Below are the density of states near the Fermi level and mean nearest-neighbour distance of 12 crystals that contain copper. None of these numbers are measured. They come from PW91 calculations done in SIESTA 5.4.2. The average atomic mass is just a consequence of the composition, so it is not an output of the calculations.

| crystal | structure | DOS within 0.2 eV of the Fermi level (states/eV per atom) | mean atomic mass (u) | mean nearest-neighbour distance (Å) |
|---|---|---|---|---|
| MgCuPCl | Pmm2 | 0.25 | 39 | 2.359 |
| CuAgHg | Imma | 0.31 | 124 | 2.675 |
| InCu2 | P6_3/mmc | 0.22 | 81 | 2.614 |
| Cu6RhIr | P-6m2 | 0.89 | 85 | 2.597 |
| CuPd2Sn | P-6m2 | 0.39 | 99 | 2.649 |
| Cu2AuSn | P-6m2 | 0.41 | 111 | 2.555 |
| CuRu2 | CdI2 type | 1.17 | 89 | 2.626 |
| Ni2Cu5 | C2/m | 0.58 | 62 | 2.510 |
| InCuPd2 | P-6m2 | 0.20 | 98 | 2.619 |
| CuO | P4_2/mmc | 0.55 | 40 | 1.960 |
| AlCu | NiAs type | 0.32 | 45 | 2.615 |
| CuAu5 | R32 | 0.31 | 175 | 2.873 |

Looking at the density of states near the Fermi level, the range runs from 0.20 states/eV per atom for InCuPd2 up to 1.17 states/eV per atom for CuRu2. In this table there is no clear relation between the density of states near the Fermi level and the mean nearest-neighbour distance.